**Overview of minimum direct gap, mean nearest-neighbour distance and lattice parameter c in crystals of space group Cmmm that contain oxygen**

Below are the minimum direct gap, mean nearest-neighbour distance and lattice parameter c of 6 crystals of space group Cmmm that contain oxygen. Every value was computed with WC using GPAW.

```
crystal  minimum direct gap (eV)  mean nearest-neighbour distance (Å)   c (Å)
ScAsO4                     0.766                                1.881  2.9608
SiGeO4                     2.886                                1.815  2.7951
HfSiO4                     1.748                                1.854  2.9577
ScSbO4                     1.656                                1.995  3.1325
ScPO4                      1.215                                1.769  2.8027
LuTaO4                     2.672                                2.016  3.1858
```

LuTaO4 has the largest lattice parameter c in the table, at 3.1858 Å, while SiGeO4 has the smallest lattice parameter c, at 2.7951 Å. The lattice parameter c and the mean nearest-neighbour distance go roughly together in this table, in that a larger lattice parameter c usually comes with a larger mean nearest-neighbour distance. This does not hold for ScPO4 and SiGeO4. The lattice parameter c of ScPO4 is larger (2.8027 Å against 2.7951 Å), but its mean nearest-neighbour distance of 1.769 Å is smaller than the 1.815 Å of SiGeO4. In ScPO4 2.8027 Å, ScAsO4 2.9608 Å, ScSbO4 3.1325 Å, where only one element moves down its group of the periodic table, the lattice parameter c goes up each time.